## Calculated substitution energy and density of states near the Fermi level of sulfur-doped crystals

The table lists the substitution energy and density of states near the Fermi level of 12 sulfur-doped crystals, calculated with PBE in VASP 6.6.1.

| crystal | crystal structure | defect | substitution energy (eV) | DOS within 0.4 eV of the Fermi level (states/eV per atom) |
|---|---|---|---|---|
| Sc2PBr3 | P4/mmm | S-doped, cell of 24 atoms | -1.831 | 0.28 |
| TaC | WC type | S-doped, cell of 36 atoms | -1.538 | 0.66 |
| SiSn | Pmma | S-doped, cell of 32 atoms | -0.775 | 0.15 |
| In2SbP | R3m | S-doped, cell of 28 atoms | -0.243 | 0.12 |
| LiFeP | P4/nmm | S-doped, cell of 24 atoms | -0.164 | 0.45 |
| Cu3SbSe4 | I-42m | S-doped, cell of 32 atoms | -0.058 | 0.44 |
| BaPtP | P2_13 | S-doped, cell of 24 atoms | 0.070 | 0.42 |
| PtTeSe | P3m1 | S-doped, cell of 27 atoms | 0.206 | 0.32 |
| ZrZnP | P-62m | S-doped, cell of 27 atoms | 0.733 | 0.59 |
| Ti3CN2 | P-3m1 | S-doped, cell of 24 atoms | 2.466 | 0.38 |
| ZrNbN2 | P-6m2 | S-doped, cell of 36 atoms | 2.602 | 0.40 |
| ScNbB4 | Pmmm | S-doped, cell of 24 atoms | 3.756 | 0.27 |

Knowing the density of states near the Fermi level of a crystal in this table says little about its substitution energy. The density of states near the Fermi level is highest for S-doped TaC and lowest for S-doped In2SbP, with values of 0.66 states/eV per atom and 0.12 states/eV per atom. Defect energies are given for neutral defects, with atoms exchanged with the pure elements.